Transverse speed of sound, Young's modulus and elastic constant C44 across a set of crystals of space group R-3m

Using Quantum ESPRESSO with PBEsol, I calculated the transverse speed of sound, Young's modulus and elastic constant C44 of 15 crystals of space group R-3m, as listed below. The mean atomic mass did not need a calculation and simply followed from the chemical formula.

| crystal | mean atomic mass (u) | transverse speed of sound (km/s) | Young's modulus (GPa) | C44 (GPa) |
|---|---|---|---|---|
| Mg2TeSe | 64 | 2.9 | 92.5 | 39.04 |
| YInN2 | 58 | 3.7 | 248.4 | 86.93 |
| Ca2BrN | 44 | 3.3 | 97.2 | 33.27 |
| InAuS2 | 94 | 1.5 | 40.9 | 5.55 |
| KYO2 | 40 | 3.6 | 135.6 | 36.53 |
| InCuO2 | 53 | 2.4 | 102.4 | 17.81 |
| AuIrS2 | 113 | 2.0 | 106.1 | 20.86 |
| LiInS2 | 46 | 2.9 | 88.3 | 28.65 |
| KInS2 | 55 | 2.6 | 65.7 | 25.58 |
| ZrTaC2 | 74 | 4.4 | 500.2 | 233.85 |
| KBiS2 | 78 | 2.2 | 61.6 | 26.67 |
| MgPbSe2 | 97 | 2.1 | 78.5 | 39.99 |
| NaInF2 | 44 | 2.0 | 52.5 | 19.88 |
| NaInS2 | 50 | 2.8 | 77.2 | 27.13 |
| NaP3 | 29 | 1.0 | 4.7 | 1.09 |

Crystals with a higher elastic constant C44 mostly had a higher transverse speed of sound as well. This did not hold for MgPbSe2 compared with LiInS2. With a higher elastic constant C44 of 39.99 GPa against 28.65 GPa, MgPbSe2 still had a lower transverse speed of sound, 2.1 km/s against 2.9 km/s. With only one element replaced by the next one down its group, the elastic constant C44 went down each time (LiInS2 28.65 GPa, NaInS2 27.13 GPa, KInS2 25.58 GPa).